For 11 crystals that contain hydrogen, the table gives the entropy at 298 K, effective electron mass, mean nearest-neighbour distance and static permittivity obtained from PBEsol calculations in VASP 6.6.1.

```
crystal        structure  entropy at 298 K (J/(K·mol of atoms))  electron mass (mₑ)  mean nearest-neighbour distance (Å)  static relative permittivity
InHO2             Pmn2_1                                  15.38                 0.2                                1.433                            13
Mg2H3F              Imma                                  12.81                 0.6                                1.935                             9
Mg4H5F3             Imm2                                  13.87                 0.5                                1.949                             8
Ba3Al3SiGe2H3         R3                                  26.06                 0.2                                2.145                            20
CaH2                Pnma                                  11.71                 0.7                                2.269                            11
SrH2                Pnma                                  15.80                 0.6                                2.449                            10
BaH2                Pnma                                  19.20                 0.6                                2.639                            11
Sr2H2BrCl           P4mm                                  27.98                 0.5                                2.678                             9
K4HF3              Pm-3m                                  31.46                 0.9                                2.678                             7
K4H3Cl             Pm-3m                                  31.31                 0.5                                2.948                            10
Cs4HF3             Pm-3m                                  43.90                 0.6                                3.001                            10
```

Crystals with a higher entropy at 298 K mostly have a larger mean nearest-neighbour distance as well. An exception is InHO2 against CaH2: InHO2 has the higher entropy at 298 K of the two (15.38 J/(K·mol of atoms) against 11.71 J/(K·mol of atoms)), yet its mean nearest-neighbour distance of 1.433 Å is smaller than that of CaH2 (2.269 Å). Down one group of the periodic table, the series CaH2 11.71 J/(K·mol of atoms), SrH2 15.80 J/(K·mol of atoms), BaH2 19.20 J/(K·mol of atoms) shows an entropy at 298 K that increases at each step.